The density, mean nearest-neighbour distance and formation energy in the following table were computed in VASP with rev-vdW-DF2, for 18 crystals of three elements. The mean atomic mass column does not come from the calculations but from the chemical formula.

| crystal | structure | mean atomic mass (u) | density (g/cm³) | mean nearest-neighbour distance (Å) | formation energy (eV/atom) |
|---|---|---|---|---|---|
| MgCuO2 | P4/nmm | 29.96 | 3.8 | 1.9687 | −1.501 |
| Ti4Se5S3 | P3m1 | 56.88 | 4.6 | 2.4846 | −1.276 |
| GeSnO2 | Cmc2_1 | 55.83 | 5.6 | 1.9842 | −1.261 |
| MnFeCl4 | C2/m | 42.10 | 3.2 | 2.4786 | −0.984 |
| HfTeSe | P6_3mc | 128.35 | 7.7 | 2.7589 | −0.926 |
| Sn2AsF | Pmn2_1 | 82.83 | 5.4 | 2.5124 | −0.829 |
| Hf2TiTe6 | C2/m | 130.05 | 7.5 | 2.8287 | −0.777 |
| WSeS | Pm | 98.29 | 8.5 | 2.4585 | −0.753 |
| VMnS3 | C2/m | 40.41 | 3.6 | 2.2344 | −0.736 |
| Ni2BrCl3 | C2/m | 50.61 | 4.1 | 2.4083 | −0.715 |
| ZnSnS2 | R3m | 62.05 | 4.1 | 2.4420 | −0.561 |
| ZrSn3Se8 | P-3m1 | 89.93 | 5.7 | 2.7251 | −0.548 |
| Ta2Al3Ni | P6_3/mmc | 83.59 | 9.5 | 2.5768 | −0.465 |
| HgPbS2 | Amm2 | 117.98 | 7.9 | 2.7050 | −0.282 |
| PtWSe4 | P-3m1 | 115.80 | 9.0 | 2.5444 | −0.262 |
| In4GeTe7 | P-3m1 | 118.76 | 6.5 | 2.9510 | −0.214 |
| WSnTe4 | P3m1 | 135.49 | 7.9 | 2.8832 | 0.116 |
| LiSn2B4 | Amm2 | 41.09 | 4.2 | 1.9297 | 0.440 |

The smallest mean nearest-neighbour distance belongs to LiSn2B4, at 1.9297 Å. The largest belongs to In4GeTe7, at 2.9510 Å. Crystals with a larger mean nearest-neighbour distance mostly have a higher mean atomic mass as well. This does not hold for Sn2AsF and WSeS. Although Sn2AsF has a larger mean nearest-neighbour distance, 2.5124 Å against 2.4585 Å, its mean atomic mass of 82.83 u is lower than the 98.29 u of WSeS. MnFeCl4 and GeSnO2 go against the tendency as well: MnFeCl4 has the larger mean nearest-neighbour distance (2.4786 Å against 1.9842 Å), yet its mean atomic mass of 42.10 u is lower than the 55.83 u of GeSnO2. With mean nearest-neighbour distances of 2.4786 Å and 2.4585 Å, MnFeCl4 and WSeS hardly differ in this respect. In mean atomic mass, though, they are clearly apart: 42.10 u for MnFeCl4 and 98.29 u for WSeS.